## Point defects in crystals that contain sulfur: distance to the site's neighbours and change in volume per atom

We take 10 point defects in crystals that contain sulfur and compare their distance to the site's neighbours and change in volume per atom, calculated with optB88-vdW using SIESTA 5.4.2.

```
crystal,crystal structure,defect,mean distance to neighbours (Å),change in volume (%)
CdZnS2,P3m1,11.1% Sb,2.718,1.342
Li3NbS4,P-43m,"Ag-doped, cell of 32 atoms",2.603,-0.242
MoTeS,P-3m1,"12.5% I, −0.8% biaxial strain in the (0001) plane",2.841,0.236
ZnCdHgS3,P3m1,"Cu-doped, +2% biaxial strain in the (0001) plane, cell of 24 atoms",2.413,-0.658
SnS2,P6_3mc,25% Hf,2.576,-1.151
ZrTiS4,P-3m1,12.5% P,2.504,-0.611
MgZnCdS3,P3m1,"Hg-doped, cell of 36 atoms",2.550,0.050
Ta2Mo2Se7S,P3m1,14.3% As,2.557,-0.616
IrS2,Pa-3,25% Sb,2.748,11.872
RbLiS,P4/nmm,"Sb-doped, cell of 24 atoms",2.855,5.375
```

Sb-doped RbLiS has the largest distance to the site's neighbours in the table, 2.855 Å, while Cu-doped ZnCdHgS3 has the smallest, 2.413 Å. A larger distance to the site's neighbours usually comes with a larger change in volume per atom here, with some exceptions. The trend fails for SnS2 with 25% Hf and ZrTiS4 with 12.5% P. SnS2 with 25% Hf leads in distance to the site's neighbours, 2.576 Å to 2.504 Å, and yet its change in volume per atom of -1.151 % is smaller than the -0.611 % of ZrTiS4 with 12.5% P.